**Calculated change in volume per atom, distance to the site's neighbours and gap between filled and empty levels of point defects in crystals that contain oxygen**

The table below lists the change in volume per atom, distance to the site's neighbours and gap between filled and empty levels of 13 point defects in crystals that contain oxygen. I calculated all values with HSE06 in the unnamed plane-wave code.

| crystal | crystal structure | defect | change in volume (%) | mean distance to neighbours (Å) | gap between filled and empty levels (eV) |
|---|---|---|---|---|---|
| SrHfO3 | I4/mcm | 12.5% Ta | -0.62 | 2.03 | 0.000 |
| PbTiO3 | P4mm | Te-doped, cell of 40 atoms | 3.36 | 2.06 | 3.251 |
| ZnWO4 | P2/c | Ga-doped, cell of 24 atoms | -1.35 | 2.04 | 0.000 |
| Bi2TeO2 | I4/mmm | 5.56% Sb | 1.10 | 2.11 | 0.590 |
| Sr2TaAlO6 | Fm-3m | S-doped, cell of 40 atoms | 4.06 | 2.26 | 4.604 |
| Mg2SiO4 | P-3m1 | 12.5% In | 2.26 | 2.05 | 2.092 |
| NbInO4 | P2/c | Se-doped, cell of 24 atoms | 8.49 | 2.47 | 3.582 |
| Ba3Nb2O8 | R-3m | 3.12% S | 2.28 | 2.30 | 5.320 |
| BaBiO3 | C2/m | 12.5% As | -2.54 | 1.89 | 0.970 |
| BaNiO3 | P6_3mc | Pd-doped, cell of 30 atoms | 2.26 | 1.98 | 3.324 |
| BaWO4 | I4_1/a | 6.25% Se | 6.69 | 2.31 | 4.283 |
| Ta2O5 | Pmmn | 12.5% Sb | -0.47 | 1.97 | 3.800 |
| LiNbO3 | R3c | 25% Cu | 1.74 | 2.38 | 2.721 |

- On the whole, distance to the site's neighbours rises with change in volume per atom in this table, though not in every case.
- There are exceptions, such as Te-doped PbTiO3 and LiNbO3 with 25% Cu: Te-doped PbTiO3 has the larger change in volume per atom (3.36 % against 1.74 %), yet its distance to the site's neighbours is smaller (2.06 Å against 2.38 Å).
- Pd-doped BaNiO3 and Bi2TeO2 with 5.56% Sb likewise go against the trend. I get 2.26 % and 1.10 % for the change in volume per atom of Pd-doped BaNiO3 and Bi2TeO2 with 5.56% Sb, so Pd-doped BaNiO3 has the larger change in volume per atom. Its distance to the site's neighbours, however, is smaller: 1.98 Å for Pd-doped BaNiO3 and 2.11 Å for Bi2TeO2 with 5.56% Sb.
- If I take only the 3 crystals that contain niobium, the mean distance to the site's neighbours is 2.38 Å. Without them it is 2.07 Å.
- The largest distance to the site's neighbours in the table belongs to Se-doped NbInO4 (2.47 Å), the smallest to BaBiO3 with 12.5% As (1.89 Å).